### Mean nearest-neighbour distance and density for a set of crystals that contain nitrogen

The following values of mean nearest-neighbour distance and density were calculated for 13 crystals that contain nitrogen with MACE-MPA-0, using MACE.

```
crystal             mean nearest-neighbour distance (Å)  density (g/cm³)
KTiCuN2 (P-4m2)                                    2.19             3.66
Ga4AsP2N (R3m)                                     2.24             4.65
MgSnN2 (Pna2_1)                                    2.09             4.94
NbNO (I4_1md)                                      1.96             5.03
YAlIn2N4 (I-4)                                     2.03             5.52
In3AgSe2N2 (P-4m2)                                 2.38             6.13
Ga4InN5 (R-3m)                                     2.16             7.45
Mn2Fe2N (Pmma)                                     2.01             7.51
Cr4Mo4CN7 (P3m1)                                   2.08             7.89
Zr7HfN8 (C2/m)                                     2.28             7.92
ZrHfN2 (P3m1)                                      2.28            10.33
Ta3Ru3N4 (P4mm)                                    2.12            12.85
TaWN2 (P4/mmm)                                     2.20            15.22
```

No consistent relation between the density and the mean nearest-neighbour distance is apparent here.